Here 9 point defects in crystals that contain carbon appear with their change in volume per atom, distance to the site's neighbours and substitution energy, each computed with PBEsol using VASP.

| crystal | crystal structure | defect | change in volume (%) | mean distance to neighbours (Å) | substitution energy (eV) |
|---|---|---|---|---|---|
| TaW3C4 | Pmm2 | O-doped, cell of 32 atoms | −0.2 | 2.235 | −3.19 |
| VRuCN | P3m1 | W-doped, cell of 32 atoms | 1.3 | 2.072 | 1.39 |
| Si2GeC | R3m | Ga-doped, cell of 28 atoms | 2.9 | 2.182 | −0.92 |
| LiC6 | P6/mmm | Cu-doped, −3% biaxial strain in the (0001) plane, cell of 42 atoms | 10.4 | 2.635 | 2.82 |
| VC | rock salt | Ti-doped, cell of 32 atoms | 0.8 | 2.088 | −0.78 |
| Si3Ge2C | P3m1 | B-doped, cell of 24 atoms | −4.0 | 1.638 | −0.16 |
| Nb2AlC | P6_3/mmc | N-doped, cell of 32 atoms | −0.3 | 2.159 | −1.08 |
| Hf2Si3C5 | P3m1 | N-doped, cell of 30 atoms | −0.6 | 1.967 | −1.06 |
| Re2C | P6_3/mmc | N-doped, cell of 24 atoms | −0.1 | 2.160 | −0.23 |

The change in volume per atom ranges from −4.0 % for B-doped Si3Ge2C to 10.4 % for Cu-doped LiC6. Crystals with a larger distance to the site's neighbours mostly have a larger change in volume per atom as well. Compare O-doped TaW3C4 with W-doped VRuCN: O-doped TaW3C4 has the larger distance to the site's neighbours (2.235 Å versus 2.072 Å) but the smaller change in volume per atom (−0.2 % versus 1.3 %). All defects here are neutral. Their energies assume that atoms are exchanged with the pure elements.